The table below gives the Young's modulus, volume per atom and bulk modulus of 13 crystals that contain cerium, which I calculated with SevenNet-0 in SevenNet 0.13.0.

| crystal | structure | Young's modulus (GPa) | volume per atom (Å³) | bulk modulus (GPa) |
|---|---|---|---|---|
| Ce2ZrS6 | P-3m1 | 54.30 | 22.641 | 79.8 |
| Ce2Ni5Cu5 | Amm2 | 106.45 | 14.337 | 128.8 |
| CeGeO4 | I4_1/a | 139.12 | 12.425 | 144.2 |
| LaCe2O3 | P-3m1 | 143.10 | 16.090 | 135.5 |
| Ce2AsO2 | I4/mmm | 82.79 | 18.844 | 82.4 |
| LaCeNi5Cu5 | Amm2 | 104.63 | 14.606 | 122.5 |
| LaCeCd3Pb3 | P-4m2 | 44.68 | 28.122 | 52.4 |
| CeGd3O4 | Amm2 | 56.09 | 19.483 | 98.6 |
| CeNiAs | P6_3/mmc | 74.07 | 19.357 | 103.8 |
| CeSnO4 | C2/c | 158.48 | 13.378 | 138.3 |
| CeLuSn6 | P4/mmm | 22.70 | 26.152 | 62.4 |
| Ce2GdO3 | P-3m1 | 158.57 | 15.145 | 166.3 |
| Ce2TeS2 | P-3m1 | 51.72 | 28.926 | 49.1 |

The volume per atom is largest for Ce2TeS2 and smallest for CeGeO4. On the whole, the volume per atom falls as the bulk modulus rises, though not for every pair. LaCe2O3 goes against this. Its bulk modulus is higher than that of LaCeNi5Cu5 (135.5 GPa against 122.5 GPa), yet its volume per atom is larger (16.090 Å³ against 14.606 Å³). I see the same kind of exception when comparing Ce2GdO3 with Ce2Ni5Cu5. The bulk modulus of Ce2GdO3 is higher, 166.3 GPa against 128.8 GPa, yet the volume per atom of Ce2GdO3 is larger, 15.145 Å³ against 14.337 Å³ for Ce2Ni5Cu5. Taking only the 6 crystals that contain oxygen, the mean volume per atom is 15.894 Å³, compared with 22.020 Å³ for all other entries.